Point defects in crystals that contain niobium: calculated density of states near the Fermi level and change in volume per atom

For 8 point defects in crystals that contain niobium, the table reports density of states near the Fermi level and change in volume per atom as obtained from calculations with PBEsol. These calculations were carried out in the unnamed plane-wave code.

```json
[
  {"crystal": "Nb2C", "crystal structure": "CdI2 type", "defect": "Bi-doped, cell of 27 atoms", "DOS within 0.4 eV of the Fermi level (states/eV per atom)": 0.43, "change in volume (%)": 1.80},
  {"crystal": "Ta2NbW5", "crystal structure": "P2/m", "defect": "12.5% Hf", "DOS within 0.4 eV of the Fermi level (states/eV per atom)": 0.59, "change in volume (%)": 0.43},
  {"crystal": "Nb3Te", "crystal structure": "Pm-3n", "defect": "I-doped, cell of 32 atoms", "DOS within 0.4 eV of the Fermi level (states/eV per atom)": 0.55, "change in volume (%)": 0.05},
  {"crystal": "TaNb3Al12", "crystal structure": "P2/m", "defect": "Ni-doped, cell of 32 atoms", "DOS within 0.4 eV of the Fermi level (states/eV per atom)": 0.37, "change in volume (%)": -0.59},
  {"crystal": "NbN", "crystal structure": "NiAs type", "defect": "Ti-doped, cell of 36 atoms", "DOS within 0.4 eV of the Fermi level (states/eV per atom)": 0.24, "change in volume (%)": -0.59},
  {"crystal": "Ta2Nb4C3", "crystal structure": "Cm", "defect": "Mo-doped, cell of 27 atoms", "DOS within 0.4 eV of the Fermi level (states/eV per atom)": 0.43, "change in volume (%)": -0.67},
  {"crystal": "Nb", "crystal structure": "bcc", "defect": "Ru-doped, cell of 32 atoms", "DOS within 0.4 eV of the Fermi level (states/eV per atom)": 1.31, "change in volume (%)": -0.90},
  {"crystal": "NbIr3", "crystal structure": "Cu3Au type", "defect": "8.33% Co", "DOS within 0.4 eV of the Fermi level (states/eV per atom)": 0.46, "change in volume (%)": -1.47}
]
```

Knowing the density of states near the Fermi level of a crystal in this table says little about its change in volume per atom.